Computed band gaps for a set of crystals of space group R-3m that contain oxygen

Calculated values of band gaps are reported here for 13 crystals of space group R-3m that contain oxygen. They were obtained with SIESTA at the AM05 level. The crystal structures had previously been relaxed with PBEsol. Unlike the other columns, the mean atomic mass is obtained from the formula alone and not from the calculations.

```
crystal,band gap (eV),mean atomic mass (u)
ZrHfO4,3.4,56
Zr2Hf2SnO10,2.8,55
Zr2Hf2GeO10,2.3,51
HfSnO4,2.2,60
AlCuO2,2.0,31
AlAuO2,0.7,64
CuRhO2,0.6,50
Hf8BN3O4,0.0,97
HfVO4,0.0,49
Zr2HfNbO8,0.0,48
Hf2BO,0.0,96
TiOF,0.0,28
Hf8B3NO4,0.0,96
```

The data do not reveal any clear connection between the band gap and the mean atomic mass. Taking the 4 entries that contain zirconium separately, we obtain a mean band gap of 2.1 eV, against 0.6 eV for the rest of the table.

With AM05, calculated band gaps typically fall below measured ones.